On the gap between filled and empty levels and maximum atomic spin moment of point defects in crystals that contain lithium

The following table gathers calculated gap between filled and empty levels and maximum atomic spin moment for 10 point defects in crystals that contain lithium. The calculations were performed in VASP at the LDA level. Before these calculations, the structures were relaxed using PBEsol.

```
crystal	crystal structure	defect	gap between filled and empty levels (eV)	max. spin moment of an atom (μB)
Li2NbSbO6	R-3	Li vacancy, cell of 39 atoms	0.000	0.090
Li2TaNbO6	R3	Ti-doped, cell of 40 atoms	0.000	0.133
LiGaSe2	Pna2_1	I-doped, cell of 32 atoms	0.000	0.200
LiHS	Ama2	Pb-doped, cell of 48 atoms	0.196	0.220
Li3N	P6/mmm	Li vacancy (6-fold site), cell of 31 atoms	0.000	0.244
LiNbO3	R-3	Pb-doped, cell of 40 atoms	0.000	0.275
Li5PS4Cl2	Amm2	6.25% Bi	0.027	0.351
LiCl	Immm	Zn-doped, +1.5% biaxial strain in the (110) plane, cell of 54 atoms	0.132	0.384
LiH2N	I-4	12.5% C	0.803	0.388
Li3AsO4	Pmn2_1	N-doped, cell of 32 atoms	0.182	0.535
```

On the whole, crystals with a larger gap between filled and empty levels also have a larger maximum atomic spin moment, though the tendency is not without exceptions. The tendency does not hold for Pb-doped LiHS and Li5PS4Cl2 with 6.25% Bi. Although the gap between filled and empty levels of Pb-doped LiHS is larger (0.196 eV as against 0.027 eV), its maximum atomic spin moment of 0.220 μB is smaller than the 0.351 μB of Li5PS4Cl2 with 6.25% Bi.